**Worked example: change in volume per atom and distance to the site's neighbours of point defects in crystals that contain sulfur**

Below are 9 point defects in crystals that contain sulfur. For each one the change in volume per atom and distance to the site's neighbours were calculated with rVV10, using the unnamed plane-wave code.

```
crystal	crystal structure	defect	change in volume (%)	mean distance to neighbours (Å)
SnS2	CdI2 type	Re-doped, cell of 27 atoms	-1.7	2.44
SiS2	Ibam	Ga-doped, cell of 36 atoms	-0.1	2.31
GaS	P6_3/mmc	25% Pb	7.2	2.82
As2S3	C2/m	12.5% Sn	1.9	2.68
WMo3S8	P-6m2	Br-doped, cell of 36 atoms	0.6	2.70
ZrHfTiS6	P3m1	N-doped, cell of 36 atoms	-1.9	2.08
GaTlSeS	P-6m2	Fe-doped, cell of 32 atoms	-0.9	2.37
Zn2In2S5	R3m	Br-doped, cell of 36 atoms	2.2	2.47
MoS2	P6_3/mmc	C-doped, cell of 24 atoms	-0.6	2.04
```

Of all the crystals, GaS with 25% Pb has the largest change in volume per atom. It is 7.2 %. At the other end stands N-doped ZrHfTiS6, with −1.9 %. There is a trend. A larger distance to the site's neighbours tends to go with a larger change in volume per atom. Compare Re-doped SnS2 and Ga-doped SiS2. The distance to the site's neighbours is larger for Re-doped SnS2, 2.44 Å against 2.31 Å. Still, the change in volume per atom of Re-doped SnS2 is smaller, −1.7 % against −0.1 %. The distance to the site's neighbours of Re-doped SnS2 is 2.44 Å, close to the 2.47 Å of Br-doped Zn2In2S5. The change in volume per atom, however, is −1.7 % for Re-doped SnS2 and 2.2 % for Br-doped Zn2In2S5.